Below are the maximum atomic spin moment, maximum shift of a host atom and gap between filled and empty levels of 7 point defects in crystals that contain oxygen. These were computed, not measured. We used r2SCAN as run in the unnamed plane-wave code.

| crystal | crystal structure | defect | max. spin moment of an atom (μB) | max. shift of a host atom (Å) | gap between filled and empty levels (eV) |
|---|---|---|---|---|---|
| ZnO | rock salt | Zn vacancy, cell of 53 atoms | 0.092 | 0.13 | 0.000 |
| ZnAl3GaCdO8 | R3m | F interstitial, cell of 29 atoms | 0.595 | 1.07 | 1.455 |
| Ba2CoO4 | Pnma | O vacancy (5-fold site), cell of 27 atoms | 2.859 | 0.51 | 0.000 |
| Si2GeO6 | C2 | Cu interstitial, cell of 37 atoms | 0.257 | 0.72 | 0.885 |
| Mg3AlGaO6 | R3m | Ga vacancy, cell of 43 atoms | 0.609 | 0.36 | 0.000 |
| CuPbAsO4 | P-1 | O interstitial, cell of 29 atoms | 0.603 | 0.72 | 0.477 |
| Y2Ti2O7 | Fd-3m | Li interstitial, cell of 45 atoms | 0.182 | 0.22 | 0.390 |

A larger gap between filled and empty levels generally went with a larger maximum shift of a host atom. This was a tendency, not a strict rule. Compare the Li interstitial in Y2Ti2O7 with the O vacancy in Ba2CoO4. The gap between filled and empty levels of the Li interstitial in Y2Ti2O7 was 0.390 eV, that of the O vacancy in Ba2CoO4 was 0.000 eV. The maximum shift of a host atom came to 0.22 Å and 0.51 Å. So the maximum shift of a host atom of the Li interstitial in Y2Ti2O7 was smaller, against the tendency.